Results for crystals that contain aluminium: formation energy and mean nearest-neighbour distance

The following table holds 17 crystals that contain aluminium together with their formation energy and mean nearest-neighbour distance, all calculated by me with LDA in Quantum ESPRESSO.

| crystal | formation energy (eV/atom) | mean nearest-neighbour distance (Å) |
|---|---|---|
| AlSb (rock salt) | -0.0001 | 2.83 |
| HfTiAl4 (F-43m) | -0.3973 | 2.71 |
| AlCuAg2 (P4/mmm) | -0.0770 | 2.71 |
| ZrAlIr4 (F-43m) | -0.3656 | 2.70 |
| NaZn2Al2 (I4/mmm) | 0.0784 | 2.66 |
| AlRe3 (Fm-3m) | 0.0158 | 2.63 |
| Hf2AlRu3 (P-3m1) | -0.7780 | 2.63 |
| AlCo2Pb2 (P-3m1) | 0.1018 | 2.51 |
| Al3NiRu2 (P-3m1) | -0.7129 | 2.50 |
| Al7Co2Ni5 (P2/m) | -0.6680 | 2.44 |
| Al2InAsP4 (P3m1) | -0.2142 | 2.37 |
| AlAgS2 (I-42d) | -0.8405 | 2.30 |
| ScAlInN3 (P3m1) | -1.2149 | 2.15 |
| Sc2AlN3 (I4/mmm) | -1.9765 | 2.08 |
| La2AlGaO6 (R-3) | -3.3922 | 2.00 |
| LaYAl2O6 (R32) | -3.7168 | 1.97 |
| Al5BPN5 (P3m1) | -1.4577 | 1.84 |

- In most cases, the crystal with the higher formation energy also has the larger mean nearest-neighbour distance.
- I note an exception in AlCo2Pb2 and HfTiAl4: AlCo2Pb2 has the higher formation energy (0.1018 eV/atom, against -0.3973 eV/atom for HfTiAl4), while its mean nearest-neighbour distance of 2.51 Å is smaller than the 2.71 Å of HfTiAl4.
- Likewise, Al2InAsP4 has a higher formation energy than Hf2AlRu3 (-0.2142 eV/atom against -0.7780 eV/atom), but I find its mean nearest-neighbour distance to be smaller: 2.37 Å against 2.63 Å.
- Among these crystals, the mean nearest-neighbour distance of AlSb is largest, at 2.83 Å, while that of Al5BPN5 is smallest, at 1.84 Å.